## Calculated defect formation energy and maximum gap near the Fermi level for nitrogen vacancies in crystals that contain nitrogen

This table holds the defect formation energy and maximum gap near the Fermi level of 10 nitrogen vacancies in crystals that contain nitrogen. The numbers come from PBEsol calculations run in VASP.

| crystal | crystal structure | defect | defect formation energy (eV) | max. gap near the Fermi level (eV) |
|---|---|---|---|---|
| AlGaB4N6 | Pm | N vacancy (site 3 of 6), cell of 23 atoms | 2.6 | 2.18 |
| Al5InN6 | P2/m | N vacancy (site 3 of 4), cell of 23 atoms | 4.2 | 1.94 |
| AlGa4InN6 | P3m1 | N vacancy (site 4 of 6), cell of 35 atoms | 3.8 | 1.06 |
| ZrSi3Ge2N8 | Pm | N vacancy (site 7 of 8), cell of 41 atoms | 3.6 | 0.90 |
| Ge3Sn3N8 | Pm | N vacancy (site 2 of 8), cell of 27 atoms | 1.9 | 0.79 |
| ScInN2 | R-3m | N vacancy (next to 3 In and 3 Sc), cell of 31 atoms | 2.4 | 0.74 |
| AlGaIn4N6 | P3m1 | N vacancy (site 6 of 6), cell of 35 atoms | 1.4 | 0.53 |
| ZnSnN2 | R3m | N vacancy (next to 1 Sn and 3 Zn), cell of 27 atoms | 0.0 | 0.41 |
| GaIn2N3 | P3m1 | N vacancy (site 5 of 6), cell of 35 atoms | 1.4 | 0.34 |
| YSc2InN4 | I-4m2 | N vacancy (next to 2 In, 3 Sc and 1 Y), −0.75% biaxial strain in the (001) plane, cell of 39 atoms | 2.2 | 0.32 |

Crystals with a higher defect formation energy tend to have a larger maximum gap near the Fermi level as well. Compare the N vacancy in YSc2InN4 (defect formation energy 2.2 eV, maximum gap near the Fermi level 0.32 eV) with the N vacancy in AlGaIn4N6 (defect formation energy 1.4 eV, maximum gap near the Fermi level 0.53 eV). The N vacancy in YSc2InN4 has the higher defect formation energy, yet the smaller maximum gap near the Fermi level. Compare the N vacancy in AlGa4InN6 with the N vacancy in AlGaB4N6 as well. The defect formation energy is 3.8 eV for the N vacancy in AlGa4InN6 and 2.6 eV for the N vacancy in AlGaB4N6. So the N vacancy in AlGa4InN6 has the higher defect formation energy. But the maximum gap near the Fermi level of the N vacancy in AlGa4InN6 (1.06 eV) is smaller than that of the N vacancy in AlGaB4N6 (2.18 eV). This is a further exception. The defect formation energy is highest for the N vacancy in Al5InN6 (4.2 eV) and lowest for the N vacancy in ZnSnN2 (0.0 eV).

We treat neutral defects only. The energies assume exchange of atoms with the pure elements.